### Calculated density and volume per atom of crystals of space group P-6

Calculated density and volume per atom for 7 crystals of space group P-6. Method: PBEsol. Code: SIESTA 5.4.2. Mean atomic mass was taken from the chemical formula. No calculation involved.

| crystal | density (g/cm³) | volume per atom (Å³) | mean atomic mass (u) |
|---|---|---|---|
| Mn6AlBSb | 7.5 | 12.110 | 54 |
| ZrMoN2 | 7.7 | 11.582 | 54 |
| ZrWN2 | 10.9 | 11.571 | 76 |
| ZrTiO2 | 6.2 | 11.432 | 43 |
| HfMoN2 | 11.0 | 11.371 | 76 |
| TaNbN2 | 11.1 | 11.311 | 75 |
| ZrCrN2 | 6.7 | 10.618 | 43 |

Crystals with a higher density mostly have a higher mean atomic mass too. Not without exceptions. Compare TaNbN2 and ZrWN2. TaNbN2 has the higher density, 11.1 g/cm³ against 10.9 g/cm³. But its mean atomic mass is lower, 75 u against 76 u. Density follows from two numbers. One is the mean atomic mass in u. The other is the volume per atom in Å³. Mass over volume, times 1.6605, gives g/cm³. TaNbN2 has the highest density in the table, 11.1 g/cm³. ZrTiO2 has the lowest, 6.2 g/cm³. One element changes down a group: ZrCrN2 6.7 g/cm³, ZrMoN2 7.7 g/cm³, ZrWN2 10.9 g/cm³. Density rises at each step. Split the table. The 4 crystals that contain zirconium have a mean density of 7.9 g/cm³. The remaining ones have 9.9 g/cm³.